We ran PET-OMat-S calculations in UPET on 15 crystals that contain boron, and what you see in the table are the resulting Debye temperature, elastic constant C11, longitudinal speed of sound and shear modulus.

| crystal | structure | elastic Debye temperature (K) | C11 (GPa) | longitudinal speed of sound (km/s) | shear modulus (GPa) |
|---|---|---|---|---|---|
| LuFe2B2C | I4/mmm | 478.40 | 268.1 | 5.90 | 83 |
| VBO3 | R-3c | 712.68 | 353.4 | 8.68 | 79 |
| LaMo2B2 | I4/mmm | 375.14 | 179.6 | 4.92 | 60 |
| Al2Ga3BN6 | P3m1 | 781.49 | 396.8 | 8.71 | 128 |
| GaB5As3P3 | P3m1 | 611.50 | 245.7 | 7.43 | 87 |
| Al3GaB2N6 | P31m | 938.54 | 414.8 | 10.23 | 137 |
| WMoB | P3m1 | 447.03 | 428.2 | 5.86 | 124 |
| Al3GaB2P6 | P31m | 594.79 | 177.8 | 7.96 | 62 |
| DyLuIr6B4 | P6/mmm | 381.34 | 434.7 | 5.08 | 117 |
| Ta2B | CdI2 type | 347.10 | 384.9 | 4.83 | 92 |
| Sc3Al3In5BN12 | P31m | 488.31 | 245.9 | 6.70 | 61 |
| LuBO3 | R-3c | 466.01 | 287.8 | 5.91 | 68 |
| NbGe2B | P3m1 | 299.81 | 127.1 | 4.65 | 32 |
| Al2In3BN6 | P31m | 543.09 | 252.4 | 6.91 | 79 |
| ReBC | P6_3mc | 589.07 | 668.3 | 6.74 | 177 |

If you sort by elastic constant C11, you'll see that the shear modulus mostly goes up along with it, so a higher elastic constant C11 tends to come with a higher shear modulus. Against the trend, LuBO3 has a higher elastic constant C11 than GaB5As3P3, 287.8 GPa against 245.7 GPa, and a shear modulus that is lower, 68 GPa against 87 GPa. Among these crystals, ReBC has the highest shear modulus, 177 GPa, while NbGe2B has the lowest, 32 GPa. Some of these crystals exist only on paper, and calculations like these cannot tell us which of them can be made.